Crystals that contain indium and their volume per atom and effective electron mass

The volume per atom and effective electron mass shown here for 9 crystals that contain indium were obtained by calculation, with PBE as the method and VASP 6.6.1 as the program. These results say nothing about whether every crystal here can be made, and some of them exist only on paper.

```
crystal             volume per atom (Å³)  electron mass (mₑ)
Mg2Ga3InO8 (R-3m)                  11.41                0.27
AlInCu2O4 (Imm2)                   12.23                0.52
GaIn2BN4 (Cm)                      12.36                0.09
AlIn2N3 (P3m1)                     14.20                0.06
Al5In3As2P6 (C2)                   23.42                0.39
Al2GaInAs2P2 (R3m)                 23.58                0.10
Al2In2SbAs2P (P1)                  27.03                0.05
In2Ag4BrCl5 (P3m1)                 32.45                0.40
Sc4AlInSb6 (Cm)                    35.31                0.61
```

The largest volume per atom in the table belongs to Sc4AlInSb6, at 35.31 Å³, and the smallest to Mg2Ga3InO8, at 11.41 Å³. The volume per atom and the effective electron mass do not appear to be connected in any evident way here. A close match in volume per atom does not guarantee one in effective electron mass. AlInCu2O4 and GaIn2BN4, at 12.23 Å³ and 12.36 Å³, have effective electron masses of 0.52 mₑ and 0.09 mₑ. The 3 crystals that contain gallium have a mean volume per atom of 15.78 Å³, the others one of 24.11 Å³.